Below are 16 point defects in crystals that contain hafnium with their defect formation energy and maximum shift of a host atom. The values come from PET-OMat-S calculations in UPET 0.3.1.

| crystal | crystal structure | defect | defect formation energy (eV) | max. shift of a host atom (Å) |
|---|---|---|---|---|
| Hf2TiNiSi8 | Pm | Si vacancy (next to 2 Ni and 2 Si), cell of 23 atoms | 0.64 | 0.50 |
| Cs2HfI6 | Fm-3m | Cs vacancy, cell of 35 atoms | 3.26 | 0.04 |
| Hf2Mo2C3 | R3m | Hf vacancy (3-fold site), cell of 27 atoms | 3.71 | 0.15 |
| HfSi2 | Cmcm | Hf-on-Si antisite (next to 6 Hf and 2 Si), cell of 30 atoms | 2.70 | 0.23 |
| ZrHfSe4 | – | Hf-on-Zr antisite, sheet, cell of 24 atoms | 0.02 | 0.02 |
| HfTi3O8 | Immm | Hf-on-Ti antisite (site 2 of 2), cell of 36 atoms | -1.33 | 0.11 |
| Hf6NiSb2 | P-62m | Hf vacancy (14-fold site), cell of 26 atoms | 2.48 | 0.13 |
| HfNb2O6 | P4_2/mnm | Hf vacancy, cell of 35 atoms | 4.09 | 0.40 |
| Hf4Al2CN | P-3m1 | C-on-N antisite, cell of 32 atoms | 1.23 | 0.01 |
| HfWN2 | P-6m2 | W-on-Hf antisite, cell of 36 atoms | 2.45 | 0.05 |
| ZrHfTi2O8 | P2 | H interstitial, cell of 37 atoms | 0.22 | 0.40 |
| ZrHf2TiO8 | P-42m | Hf vacancy, cell of 47 atoms | 15.79 | 0.38 |
| ZrHf2TiN4 | Pmm2 | N vacancy (site 1 of 4), cell of 31 atoms | 3.62 | 0.04 |
| ZrHf3O8 | P2/m | Li interstitial, cell of 25 atoms | -0.45 | 0.28 |
| ZrHfO4 | P-4m2 | Zr interstitial, cell of 25 atoms | 3.86 | 0.19 |
| Hf2Ta3NbN6 | P-6m2 | B interstitial, cell of 49 atoms | 3.45 | 1.56 |

In this table the maximum shift of a host atom and the defect formation energy show no clear relation. The defect formation energy ranges from -1.33 eV for the Hf-on-Ti antisite in HfTi3O8 to 15.79 eV for the Hf vacancy in ZrHf2TiO8. Energies are given for neutral defects, taking the pure elements as the source and sink of atoms.